### Net spin moment per atom, band gap on the k-point mesh and formation energy across crystals that contain manganese

This entry covers 8 crystals that contain manganese. Their net spin moment per atom, band gap on the k-point mesh and formation energy come from PBE+U calculations run in VASP 6.6.1. Zero stands for any gap under 0.1 eV.

| crystal | structure | net moment per atom (μB) | gap on the k-point mesh (eV) | formation energy (eV/atom) |
|---|---|---|---|---|
| Mn3IrF12 | Im-3m | 0.750 | 0.0 | -2.50 |
| VMn6TlO12 | C2/m | 1.210 | 0.0 | -1.88 |
| MnTlGeO4 | Pnma | 0.680 | 0.0 | -1.71 |
| Mn2AlO3F | Pnma | 0.000 | 0.4 | -2.52 |
| TaNbMn2O7 | Cmc2_1 | 0.000 | 2.5 | -2.70 |
| Rb2ZrMn3F12 | R-3m | 0.278 | 2.8 | -3.30 |
| Ba4Mn3F14 | P-62m | 0.238 | 4.0 | -3.67 |
| LiMnAlF6 | P321 | 0.556 | 4.8 | -3.45 |

The band gap on the k-point mesh mostly falls as the formation energy rises. It does not hold for LiMnAlF6 and Ba4Mn3F14. Here the crystal with the higher formation energy, LiMnAlF6 (-3.45 eV/atom against -3.67 eV/atom), is also the one whose band gap on the k-point mesh is larger (4.8 eV against 4.0 eV). Of all the crystals listed, MnTlGeO4 comes out with the highest formation energy (-1.71 eV/atom), while Ba4Mn3F14 has the lowest (-3.67 eV/atom). Averaged over the 4 crystals that contain oxygen, the formation energy is -2.20 eV/atom. For the rest it is -3.23 eV/atom.